**Calculated density and maximum zone-centre phonon frequency without LO shift for crystals that contain antimony**

This entry collects the density and maximum zone-centre phonon frequency without LO shift of 10 crystals that contain antimony. All values come from PET-OMAD-S calculations run in UPET 0.3.1.

| crystal | density (g/cm³) | max. phonon at Γ, no LO shift (cm⁻¹) |
|---|---|---|
| AlB5Sb3N3 (Pm) | 4.54 | 1276.79 |
| CoSbS3 (P4mm) | 4.97 | 368.48 |
| K2AuSb (Cmcm) | 5.05 | 181.47 |
| KPbSb (P4/nmm) | 5.32 | 107.24 |
| Ga8Sb3As5 (Cm) | 5.43 | 255.92 |
| AlIn5Sb6 (P3m1) | 5.47 | 305.87 |
| In7Sb3As3P (Imm2) | 5.56 | 281.83 |
| In2BSb2P (P3m1) | 5.59 | 531.43 |
| GaBSbAs (P3m1) | 5.88 | 682.97 |
| GaInSb2N4 (P3m1) | 6.02 | 631.22 |

The maximum zone-centre phonon frequency without LO shift and the density show no clear relation in this table. The highest density in the set belongs to GaInSb2N4 (6.02 g/cm³), and the lowest belongs to AlB5Sb3N3 (4.54 g/cm³). A mean density of 5.78 g/cm³ is found for the 3 crystals that contain gallium, compared with 5.21 g/cm³ for all other entries.